For 7 crystals that contain silicon the calculated effective hole mass, formation energy and minimum direct gap are given below. The calculations used r2SCAN and were run in VASP 6.6.1.

```
crystal	structure	hole mass (mₑ)	formation energy (eV/atom)	minimum direct gap (eV)
MgSiO3	R3c	1.79	-2.903	6.5
Sc2Si2O7	Fd-3m	1.41	-3.412	4.4
Zr2SiGeO8	Imm2	1.75	-2.925	3.0
HfSi2PbO8	Imm2	1.75	-2.483	2.0
Hf5SiN8	F-43m	0.73	-1.737	1.6
MgSiAsP	I2_12_12_1	0.32	-0.470	1.6
Si7Ge3	R3m	0.18	0.011	1.5
```

On the whole, the minimum direct gap falls as the formation energy rises: where the formation energy is higher, the minimum direct gap is mostly smaller. For MgSiO3 and Sc2Si2O7 the order is different: MgSiO3 has the higher formation energy (−2.903 eV/atom versus −3.412 eV/atom), while its minimum direct gap (6.5 eV) is larger than that of Sc2Si2O7 (4.4 eV). With formation energies of −2.903 eV/atom and −2.925 eV/atom, MgSiO3 and Zr2SiGeO8 are close in formation energy, yet the minimum direct gap is 6.5 eV for MgSiO3 and 3.0 eV for Zr2SiGeO8.